In the table, calculated values of the minimum direct gaps are given for 15 crystals of three elements. The calculations were performed with GPAW at the r2SCAN level. Prior to these calculations, the structures were relaxed with LDA. Unlike the other quantities, the mean atomic mass follows from the composition alone and was not obtained from the calculations.

| crystal | structure | mean atomic mass (u) | minimum direct gap (eV) |
|---|---|---|---|
| GaCuSe2 | I-42d | 72.80 | 0.72 |
| Mg4Te3Se | P3m1 | 69.87 | 2.76 |
| CsKO | half-Heusler | 62.67 | 2.82 |
| LuYO3 | P3m1 | 62.37 | 5.28 |
| GaInN2 | P-4m2 | 53.14 | 0.82 |
| NaTlF4 | R-3m | 50.56 | 4.00 |
| LiAgCl2 | I4_1/amd | 46.43 | 4.00 |
| LiBSe2 | P3m1 | 43.92 | 0.39 |
| ZrTiC2 | P6_3mc | 40.78 | 0.77 |
| ZrGe5N8 | R-3m | 40.46 | 1.43 |
| Li5AuCl6 | C2/m | 37.03 | 3.59 |
| SrMgO2 | R-3m | 35.98 | 4.66 |
| GaBP2 | R3m | 35.62 | 1.60 |
| SnSiO4 | Cmmm | 35.13 | 3.23 |
| GaAlN2 | R3m | 31.18 | 3.53 |

For the crystals listed, the mean atomic mass does not follow the minimum direct gap in any evident way. For the 4 entries that contain oxygen, the minimum direct gap averages 4.00 eV. The remaining entries average 2.15 eV. Of all entries, LuYO3 has the largest minimum direct gap and LiBSe2 the smallest, with 5.28 eV and 0.39 eV respectively.